**Calculated maximum atomic spin moments for crystals of space group P-6m2**

Below are the maximum atomic spin moments of 13 crystals of space group P-6m2. The calculations used r2SCAN as implemented in VASP. Structure relaxation was done separately, with PBE+D3(BJ), before these runs. Mean atomic masses need no calculation of the kind above. They are read off the chemical formula.

```
crystal     mean atomic mass (u)  max. spin moment of an atom (μB)
ZrVS4                         45                              1.15
NbVMo2S8                      49                              0.99
FeSbS4                        51                              2.58
Ti2ReWS8                      60                              0.56
VWS4                          61                              0.96
VMoSe2S2                      61                              0.97
VBiS4                         65                              1.18
VW3S8                         72                              0.97
ReW2MoS8                      76                              0.73
ReMo3Se4S4                    77                              0.74
VBiSe4                        96                              1.27
VSbTe4                       114                              1.33
ReTeS                        115                              0.76
```

In this table the maximum atomic spin moment and the mean atomic mass show no clear relation. The mean maximum atomic spin moment is 0.70 μB among the 4 crystals that contain rhenium and 1.27 μB among the rest.